## Calculated band gap, electron affinity and ionisation energy for films that contain indium

The table below lists the band gap, electron affinity and ionisation energy of 7 films that contain indium. All values were calculated with PBE+D3(BJ) in CP2K. A separate method, PBE, was used to relax the crystal structures before these calculations were made.

| crystal | crystal structure | film | band gap (eV) | electron affinity (eV) | ionisation energy (eV) |
|---|---|---|---|---|---|
| AlInSbN(11-20) | R3m | 3.9 Å | 1.471 | 3.725 | 5.2 |
| AlIn2As3(11-20) | P3m1 | 8.5 Å | 1.121 | 3.847 | 5.0 |
| In2TeC(11-20) | R3m | 4.0 Å | 1.050 | 3.965 | 5.0 |
| InAs(11-20) | wurtzite | 8.7 Å | 1.027 | 3.964 | 5.0 |
| Al3In2Sb4As(11-20) | R3m | 8.9 Å | 0.871 | 3.954 | 4.8 |
| GaInN2(100) | Pmn2_1 | 10.2 Å | 0.771 | 4.726 | 5.5 |
| In2BAs3(11-20) | P3m1 | 6.1 Å | 0.292 | 4.246 | 4.5 |

As a rough trend, the band gap is smaller for crystals whose electron affinity is larger. In2TeC(11-20) and Al3In2Sb4As(11-20) go against this tendency. In2TeC(11-20) has the larger electron affinity of the two (3.965 eV against 3.954 eV), but its band gap (1.050 eV) is larger than that of Al3In2Sb4As(11-20) (0.871 eV). Among these crystals, the band gap is largest for AlInSbN(11-20) (1.471 eV) and smallest for In2BAs3(11-20) (0.292 eV). The mean band gap is 1.154 eV for the 3 crystals that contain aluminium and 0.785 eV for the others.